**Calculated values of minimum direct gaps for a set of crystals of space group Amm2**

This table collects 9 crystals of space group Amm2. Their minimum direct gaps were calculated with VASP at the TPSS level. The structures used here were relaxed beforehand with PBE. Mean atomic masses are taken from the formulas and are not part of the calculated output.

```
crystal,minimum direct gap (eV),mean atomic mass (u)
SnPbO3,2.0,75
PbZrO3,2.9,69
Ba3ZrSnPbO9,1.2,65
Ba2NbInO6,2.9,58
ZrHf2GeO8,2.6,54
Sr2ZrSnO6,2.9,48
BaTiO3,3.0,47
SrTi2SnO6,1.9,40
TaNbV2O10,1.7,38
```

The minimum direct gap does not follow the mean atomic mass in any obvious pattern within this set. The mean minimum direct gap is 2.0 eV for the 4 crystals that contain tin and 2.6 eV for all the others.